### Crystals that contain niobium compared by density and Young's modulus

These 11 crystals that contain niobium are listed with their density and Young's modulus, which we calculated with PBE in CP2K.

```json
[
  {"crystal": "TaNbS8", "structure": "P422", "density (g/cm³)": 4.63, "Young's modulus (GPa)": 125.7},
  {"crystal": "NbTeF2", "structure": "P4/mmm", "density (g/cm³)": 4.64, "Young's modulus (GPa)": 90.3},
  {"crystal": "TiNbPC", "structure": "P4/mmm", "density (g/cm³)": 5.70, "Young's modulus (GPa)": 308.1},
  {"crystal": "YNbGe2O8", "structure": "I-4", "density (g/cm³)": 5.72, "Young's modulus (GPa)": 181.0},
  {"crystal": "BaNbO3", "structure": "cubic perovskite", "density (g/cm³)": 6.48, "Young's modulus (GPa)": 232.5},
  {"crystal": "HfNbO4", "structure": "C2/m", "density (g/cm³)": 6.61, "Young's modulus (GPa)": 141.0},
  {"crystal": "NbAlFe2", "structure": "Heusler", "density (g/cm³)": 7.40, "Young's modulus (GPa)": 315.8},
  {"crystal": "NbGe2", "structure": "I4/mmm", "density (g/cm³)": 7.85, "Young's modulus (GPa)": 259.7},
  {"crystal": "NbWO4", "structure": "Cmmm", "density (g/cm³)": 8.12, "Young's modulus (GPa)": 302.9},
  {"crystal": "NbMo2", "structure": "Fmmm", "density (g/cm³)": 9.58, "Young's modulus (GPa)": 255.5},
  {"crystal": "Nb3W", "structure": "P4/mmm", "density (g/cm³)": 11.00, "Young's modulus (GPa)": 108.3}
]
```

Knowing the density here tells you little about the Young's modulus.